For 18 crystals that contain phosphorus, the minimum direct gap and lattice thermal conductivity at 300 K were calculated with r2SCAN in the unnamed plane-wave code. The values are given below.

\begin{tabular}{lrr}
\hline
crystal & minimum direct gap (eV) & lattice thermal conductivity at 300 K (W/(m K)) \\
\hline
In5As4P (Imm2) & 0.244 & 24 \\
GaIn2As2P (I-4m2) & 0.510 & 24 \\
In3AsP2 (P-4m2) & 0.676 & 32 \\
Al2In4As5P (P3m1) & 0.821 & 19 \\
Ga3B2P5 (R3m) & 0.939 & 33 \\
InP (zinc blende) & 1.029 & 78 \\
Ga4In3P7 (R3m) & 1.203 & 36 \\
AlGaIn2P4 (R3m) & 1.339 & 37 \\
Ga5As3P2 (R3m) & 1.349 & 34 \\
AlIn3P4 (P3m1) & 1.530 & 37 \\
Al3In2As2P3 (R3m) & 1.548 & 24 \\
AlIn2P3 (P3m1) & 1.676 & 33 \\
AlGaIn2P4 (P-4m2) & 1.744 & 39 \\
Ga3AsP2 (P-4m2) & 1.750 & 39 \\
AlGa4P5 (I-4m2) & 1.853 & 50 \\
AlGa3P4 (R3m) & 2.167 & 55 \\
Al2Ga3P5 (R3m) & 2.316 & 49 \\
GaP (zinc blende) & 2.360 & 103 \\
\hline
\end{tabular}

The lattice thermal conductivity at 300 K ranges from 19 W/(m K) for Al2In4As5P to 103 W/(m K) for GaP. The lattice thermal conductivity at 300 K and the minimum direct gap tend to increase together. Against the tendency, the minimum direct gap of InP is smaller than that of AlIn2P3 (1.029 eV against 1.676 eV), although InP has the higher lattice thermal conductivity at 300 K (78 W/(m K) against 33 W/(m K)). A further exception is found for Ga4In3P7 and Al3In2As2P3: Ga4In3P7 has the higher lattice thermal conductivity at 300 K (36 W/(m K) against 24 W/(m K)), yet its minimum direct gap is smaller than that of Al3In2As2P3 (1.203 eV against 1.548 eV). A mean lattice thermal conductivity at 300 K of 28 W/(m K) is found for the 7 crystals that contain arsenic, against 50 W/(m K) for the rest.